All the values in the table below come from calculations, not measurements: PET-OMat-S in UPET was used to work out the defect formation energy and maximum shift of a host atom of 11 tantalum vacancies.

```
crystal     crystal structure                                      defect  defect formation energy (eV)  max. shift of a host atom (Å)
Ta2Nb4C3                   Cm  Ta vacancy (site 2 of 2), cell of 26 atoms                          4.32                           0.09
Ta4MnS8              P6_3/mmc  Ta vacancy (site 2 of 2), cell of 25 atoms                          4.87                           0.18
TaWMoN3                  P3m1                Ta vacancy, cell of 23 atoms                          0.60                           0.09
TaNb2P3                    Cm  Ta vacancy (site 1 of 2), cell of 35 atoms                          3.61                           0.06
Ta2C                CdI2 type                Ta vacancy, cell of 26 atoms                          3.27                           0.07
Ta2Nb2AsP3                 Cm  Ta vacancy (next to 6 P), cell of 23 atoms                          3.45                           0.05
TaSi2                  P6_422                Ta vacancy, cell of 26 atoms                          2.28                           0.16
TaW2N3                  P-62c                Ta vacancy, cell of 35 atoms                          0.17                           0.12
TaCo3CuW                  R3m                Ta vacancy, cell of 23 atoms                          3.06                           0.24
TaWMo2N4                 P2/m                Ta vacancy, cell of 31 atoms                          1.76                           0.15
TaAsBr                      –         Ta vacancy, sheet, cell of 35 atoms                          1.37                           0.18
```

Knowing the defect formation energy of a crystal in this table tells us little about its maximum shift of a host atom. Splitting the table in two is useful here: the 3 crystals that contain niobium average 0.07 Å in maximum shift of a host atom, and the others average 0.15 Å. The largest maximum shift of a host atom in this table is that of the Ta vacancy in TaCo3CuW, 0.24 Å, while the smallest is that of the Ta vacancy in Ta2Nb2AsP3, 0.05 Å. The defect energies are for neutral defects, with atoms exchanged with the pure elements.